The table lists 11 films with (11-20) faces that contain aluminium. For each, it gives the surface energy, work function, band gap and mean nearest-neighbour distance. All values were calculated with LDA in VASP.

```json
[
  {"crystal": "Al3NiPd(11-20)", "crystal structure": "P3m1", "film": "8.1 Å", "surface energy (J/m²)": 1.8, "work function (eV)": 4.839, "band gap (eV)": 0.00, "mean nearest-neighbour distance (Å)": 2.426},
  {"crystal": "Al6NiRu(11-20)", "crystal structure": "P-6m2", "film": "8.4 Å", "surface energy (J/m²)": 1.4, "work function (eV)": 4.608, "band gap (eV)": 0.00, "mean nearest-neighbour distance (Å)": 2.428},
  {"crystal": "Al3CoAu(11-20)", "crystal structure": "P3m1", "film": "4.1 Å", "surface energy (J/m²)": 1.7, "work function (eV)": 4.794, "band gap (eV)": 0.00, "mean nearest-neighbour distance (Å)": 2.432},
  {"crystal": "InAlN2(11-20)", "crystal structure": "R-3m", "film": "7.6 Å", "surface energy (J/m²)": 2.2, "work function (eV)": 4.590, "band gap (eV)": 0.00, "mean nearest-neighbour distance (Å)": 2.034},
  {"crystal": "AlGaSbAs(11-20)", "crystal structure": "R3m", "film": "6.2 Å", "surface energy (J/m²)": 0.8, "work function (eV)": 5.140, "band gap (eV)": 0.00, "mean nearest-neighbour distance (Å)": 2.479},
  {"crystal": "GaAlSb2(11-20)", "crystal structure": "R3m", "film": "6.5 Å", "surface energy (J/m²)": 0.7, "work function (eV)": 4.996, "band gap (eV)": 0.00, "mean nearest-neighbour distance (Å)": 2.633},
  {"crystal": "NbAlN2(11-20)", "crystal structure": "R-3m", "film": "8.6 Å", "surface energy (J/m²)": 3.1, "work function (eV)": 3.847, "band gap (eV)": 0.00, "mean nearest-neighbour distance (Å)": 1.989},
  {"crystal": "AlGa2Sb3(11-20)", "crystal structure": "P3m1", "film": "6.5 Å", "surface energy (J/m²)": 0.7, "work function (eV)": 4.870, "band gap (eV)": 0.00, "mean nearest-neighbour distance (Å)": 2.630},
  {"crystal": "MgAl2(11-20)", "crystal structure": "P-3m1", "film": "7.4 Å", "surface energy (J/m²)": 0.9, "work function (eV)": 3.793, "band gap (eV)": 0.00, "mean nearest-neighbour distance (Å)": 2.786},
  {"crystal": "Al5Ni2(11-20)", "crystal structure": "R-3m", "film": "5.6 Å", "surface energy (J/m²)": 1.5, "work function (eV)": 4.442, "band gap (eV)": 0.00, "mean nearest-neighbour distance (Å)": 2.390},
  {"crystal": "Al4CuRu(11-20)", "crystal structure": "R-3m", "film": "4.0 Å", "surface energy (J/m²)": 1.6, "work function (eV)": 4.549, "band gap (eV)": 0.00, "mean nearest-neighbour distance (Å)": 2.410}
]
```

MgAl2(11-20) has the largest mean nearest-neighbour distance in the table, at 2.786 Å. NbAlN2(11-20) has the smallest, at 1.989 Å. The surface energy and the mean nearest-neighbour distance tend to move in opposite directions. A higher surface energy usually comes with a smaller mean nearest-neighbour distance. Al3NiPd(11-20) and Al5Ni2(11-20) break this trend. Al3NiPd(11-20) has the higher surface energy of the two, 1.8 J/m² against 1.5 J/m². Yet its mean nearest-neighbour distance is larger: 2.426 Å against 2.390 Å.